Crystals of space group Pc that contain nitrogen compared by lattice parameter a and longitudinal speed of sound

For 8 crystals of space group Pc that contain nitrogen, the lattice parameter a and longitudinal speed of sound were calculated with MACE-MPA-0 in MACE 0.3.16. The results are listed in the table below.

| crystal | a (Å) | longitudinal speed of sound (km/s) |
|---|---|---|
| GaInAsN | 6.37 | 4.3 |
| Li2GeSnN2O2 | 5.27 | 5.5 |
| Cd2SiSnN4 | 5.59 | 5.7 |
| Zn2SiSnN4 | 5.33 | 6.7 |
| TaNbN2 | 4.10 | 7.0 |
| Mg2SiSnN4 | 5.31 | 7.5 |
| Zn2SiGeN4 | 5.17 | 7.7 |
| Mg2SiGeN4 | 5.13 | 8.7 |

GaInAsN has the largest lattice parameter a in the table (6.37 Å). The smallest lattice parameter a is found for TaNbN2 (4.10 Å). As a rule, a larger lattice parameter a goes with a lower longitudinal speed of sound, though not in every case. Compare Zn2SiSnN4 (lattice parameter a 5.33 Å, longitudinal speed of sound 6.7 km/s) with Li2GeSnN2O2 (lattice parameter a 5.27 Å, longitudinal speed of sound 5.5 km/s). The lattice parameter a is larger for Zn2SiSnN4, but the longitudinal speed of sound is higher, contrary to the tendency.